Here we look at 13 crystals that contain tantalum. Their formation energy, volume per atom and density were calculated with PBEsol in the unnamed plane-wave code and are given in the table. The mean atomic mass in the table is not a result of the calculations. It follows directly from the formula.

| crystal | structure | formation energy (eV/atom) | volume per atom (Å³) | density (g/cm³) | mean atomic mass (u) |
|---|---|---|---|---|---|
| Ta3Nb | P4/mmm | 0.005 | 17.647 | 15.0 | 158.9 |
| LiTaTlP3 | Ama2 | -0.144 | 18.979 | 7.1 | 80.9 |
| TaNb5Fe7 | R3m | -0.182 | 13.488 | 9.8 | 79.7 |
| TiTaVC3 | I4mm | -0.706 | 9.941 | 8.8 | 52.6 |
| TaAlRu2 | Heusler | -0.717 | 14.352 | 11.9 | 102.5 |
| TaVCN | P3m1 | -0.747 | 9.876 | 10.8 | 64.5 |
| HfTa5C6 | P-3m1 | -0.752 | 11.128 | 14.4 | 96.3 |
| Hf7TaC5 | Cm | -0.808 | 14.611 | 13.0 | 114.6 |
| TaVCO | P-6m2 | -0.873 | 11.512 | 9.4 | 65.0 |
| TaS | NiAs type | -0.876 | 14.953 | 11.8 | 106.5 |
| Ta2CrWN2 | P4mm | -0.878 | 11.532 | 15.0 | 104.3 |
| TaVN2 | Pmm2 | -1.296 | 9.566 | 11.3 | 65.0 |
| Ta3NbO8 | Cm | -2.602 | 12.874 | 8.2 | 63.6 |

LiTaTlP3 has the largest volume per atom here, 18.979 Å³, while TaVN2 has the smallest volume per atom, 9.566 Å³. Crystals with a higher mean atomic mass mostly have a larger volume per atom as well. Not every pair fits. HfTa5C6 has a mean atomic mass of 96.3 u and Ta3NbO8 one of 63.6 u, so the mean atomic mass of HfTa5C6 is higher, but the volume per atom of HfTa5C6 is smaller: 11.128 Å³, compared with 12.874 Å³ for Ta3NbO8. A similar exception appears for Hf7TaC5 and LiTaTlP3. Here the mean atomic mass of Hf7TaC5 is higher, 114.6 u against 80.9 u for LiTaTlP3, but the volume per atom of Hf7TaC5 is smaller: 14.611 Å³ compared with 18.979 Å³. With mean atomic masses of 80.9 u and 79.7 u, LiTaTlP3 and TaNb5Fe7 are nearly alike in this respect, yet the volume per atom of LiTaTlP3 is 18.979 Å³ and that of TaNb5Fe7 is 13.488 Å³.